# Calculated Young's modulus, bulk modulus and transverse speed of sound of crystals that contain tin

This table reports calculated Young's modulus, bulk modulus and transverse speed of sound for 14 crystals that contain tin. All values come from PBEsol calculations performed in CP2K.

```
crystal	structure	Young's modulus (GPa)	bulk modulus (GPa)	transverse speed of sound (km/s)
AuSn	Cmmm	23.8	87	0.83
AuSn	CsCl type	24.0	88	0.83
SnPb	P4/mmm	31.5	49	1.12
SrPtSn3	I4mm	45.6	65	1.45
AuPdSn8	C222	56.0	58	1.60
Ge2SnPb	P-4m2	56.0	41	1.88
PdSn2	fluorite	59.4	84	1.63
TiSnS4	Imma	60.9	42	2.53
GeSn	Pmma	62.3	45	2.16
SnTe	R3m	71.9	44	2.16
CdSnO3	R-3	117.0	132	2.50
Zn2GeSnO6	R3	127.5	158	2.71
HfSnO4	Cmmm	241.8	190	3.43
Si3SnC4	P-43m	351.4	188	5.78
```

- Crystals that contain gold, 3 in number, show a mean transverse speed of sound of 1.09 km/s, while the others show 2.49 km/s.
- The data suggest a general tendency: where the transverse speed of sound is higher, the Young's modulus is usually higher too.
- An exception is TiSnS4. Its transverse speed of sound (2.53 km/s) is higher than that of SnTe (2.16 km/s), yet its Young's modulus, 60.9 GPa, is lower than the 71.9 GPa of SnTe.